# Calculated values of shear modulus, elastic constant C44 and Debye temperature for crystals that contain sulfur

Calculated shear modulus, elastic constant C44 and Debye temperature of 16 crystals that contain sulfur are collected in the table. All values were obtained with PET-MAD-S 1.6 in UPET 0.3.1.

| crystal | structure | shear modulus (GPa) | C44 (GPa) | elastic Debye temperature (K) |
|---|---|---|---|---|
| V2SiAs2S2 | P-6m2 | 38.3 | 52 | 369 |
| Ga2CuAsS2 | I-4m2 | 35.7 | 48 | 336 |
| Ga2CuSbS2 | I-4m2 | 32.3 | 45 | 304 |
| ScAlGa2S6 | R3 | 35.3 | 29 | 395 |
| MgZn5Se3S3 | P3m1 | 28.6 | 24 | 306 |
| TaRe3Te4S4 | R3m | 28.4 | 23 | 215 |
| NaGaS2 | I-42d | 10.6 | 23 | 227 |
| GeS2 | P3_121 | 13.4 | 21 | 237 |
| MgHg4S5 | I-4 | 13.3 | 21 | 164 |
| Hf4Te3SeS4 | R3m | 24.2 | 21 | 210 |
| Hf3PtS8 | R-3m | 27.2 | 20 | 248 |
| SnPb3SeS3 | Pm-3m | 26.6 | 16 | 215 |
| Hg2SeS | R-3m | 15.3 | 13 | 152 |
| In2TeS2 | I4_1md | 12.2 | 13 | 173 |
| CdHgS2 | P3m1 | 13.6 | 11 | 171 |
| Hg4Te2SeS | P3m1 | 11.6 | 10 | 131 |

Crystals with a higher shear modulus tend to have a higher Debye temperature as well. Hg2SeS departs from this trend. Its shear modulus is higher than that of NaGaS2 (15.3 GPa against 10.6 GPa), yet its Debye temperature is lower (152 K against 227 K).

Whether each of these crystals can be synthesised is not established by such calculations. Some of them exist only on paper.